Comparison of crystals of three elements by band gap and volume per atom

The table below lists the band gap and volume per atom of 17 crystals of three elements. All values were calculated with WC in GPAW.

\begin{tabular}{lrrr}
\hline
crystal & structure & band gap (eV) & volume per atom (Å³) \\
\hline
TaVC2 & P4/mmm & 0.0 & 10.1 \\
LuTaO4 & Cmmm & 2.7 & 12.8 \\
ScBN2 & R3m & 2.5 & 9.8 \\
ZrCo6Si6 & P6/mmm & 0.0 & 11.8 \\
MgZnNi2 & Heusler & 0.0 & 12.4 \\
Hg2SeS & P-4m2 & 0.0 & 27.4 \\
KNbO3 & Amm2 & 2.1 & 12.8 \\
Sc3C2Cl & P-3m1 & 0.4 & 14.6 \\
Zr2VC3 & P-3m1 & 0.0 & 11.4 \\
LiZn2Rh & Heusler & 0.0 & 13.2 \\
Li8PbO6 & R-3 & 2.5 & 9.4 \\
Ga2AsP & R3m & 0.8 & 21.8 \\
ZrGa5Co & P4/mmm & 0.0 & 15.8 \\
Ag4TeSe5 & I4/m & 0.0 & 21.0 \\
Ti2TaC3 & P-3m1 & 0.0 & 10.3 \\
InBP2 & P3m1 & 0.0 & 17.7 \\
Mg3AsP & P3m1 & 1.0 & 20.2 \\
\hline
\end{tabular}

The volume per atom does not appear to depend in any clear way on the band gap for these crystals. The volume per atom spans a range from 9.4 Å³ for Li8PbO6 up to 27.4 Å³ for Hg2SeS, which mark the smallest and largest values in the set.